Computed maximum gap near the Fermi level and substitution energy for indium-doped crystals

For 12 indium-doped crystals, maximum gap near the Fermi level and substitution energy were calculated with r2SCAN, using VASP 6.6.1. The results are tabulated below.

```
crystal      crystal structure                             defect  max. gap near the Fermi level (eV)  substitution energy (eV)
Ag2GeS3                 Cmc2_1         In-doped, cell of 36 atoms                                0.89                      -0.1
Mg2ZnCdO4                   Cm         In-doped, cell of 32 atoms                                1.66                       0.4
MgWO4                     P2/c         In-doped, cell of 24 atoms                                3.56                       4.2
MgZnCd2TeS3                 Pm         In-doped, cell of 32 atoms                                1.37                       1.2
Ga5As4P                     Cm         In-doped, cell of 30 atoms                                1.08                       0.3
MgSiP2                   I-42d         In-doped, cell of 40 atoms                                1.62                       1.9
SiGe                     I-4m2         In-doped, cell of 30 atoms                                0.59                       1.0
SiC                     P6_3mc         In-doped, cell of 32 atoms                                2.00                       4.5
Zn2SiSnO6                   R3         In-doped, cell of 40 atoms                                2.76                       1.8
ZrGeO4                  P4/nbm         In-doped, cell of 24 atoms                                4.02                       2.6
SnO2                         –  In-doped, sheet, cell of 36 atoms                                3.19                       2.4
Hf3Si3N8                    C2         In-doped, cell of 28 atoms                                2.40                       2.0
```

As a rule, the substitution energy is higher in crystals whose maximum gap near the Fermi level is larger. The tendency does not hold for In-doped SnO2 and In-doped SiC. Despite a larger maximum gap near the Fermi level (3.19 eV against 2.00 eV), In-doped SnO2 has a lower substitution energy, 2.4 eV against 4.5 eV. The same break in the trend shows for In-doped Mg2ZnCdO4 and In-doped MgZnCd2TeS3. The maximum gap near the Fermi level of In-doped Mg2ZnCdO4 is larger, 1.66 eV against 1.37 eV, while its substitution energy (0.4 eV) is lower than that of In-doped MgZnCd2TeS3 (1.2 eV). Substitution energy is highest for In-doped SiC, at 4.5 eV, and lowest for In-doped Ag2GeS3, at -0.1 eV.

Defects are neutral, and the pure elements serve as the source and sink for exchanged atoms.